The table lists the band gaps of 12 crystals of space group C2/m, calculated with HSE03 in the unnamed code. The structures used here come from an earlier relaxation with PBE. Unlike the calculated properties, the mean atomic mass requires nothing beyond the formula.

\begin{tabular}{lrr}
\hline
crystal & mean atomic mass (u) & band gap (eV) \\
\hline
Pb6Te2SeS3 & 139 & 0.9 \\
Nb2Se5 & 83 & 0.0 \\
HfW3O8 & 72 & 0.0 \\
Hf3GeO8 & 61 & 3.7 \\
LaInCu2O4 & 56 & 2.1 \\
Zn2Cd2SiGeS8 & 51 & 0.7 \\
Nb2S5 & 49 & 0.0 \\
GeSn3O8 & 46 & 2.1 \\
ZrO2 & 41 & 5.7 \\
Nb2O5 & 38 & 3.8 \\
GeO2 & 35 & 2.9 \\
TiO2 & 27 & 4.0 \\
\hline
\end{tabular}

Among the 8 crystals that contain oxygen, the band gap averages 3.0 eV, and among the others it averages 0.4 eV. Sorted by mean atomic mass, the crystals fall roughly into the reverse order by band gap. A higher mean atomic mass usually comes with a smaller band gap. Pb6Te2SeS3 and Nb2S5 run against this tendency. Although the mean atomic mass of Pb6Te2SeS3 is higher, 139 u as against 49 u, its band gap (0.9 eV) is larger than that of Nb2S5 (0.0 eV).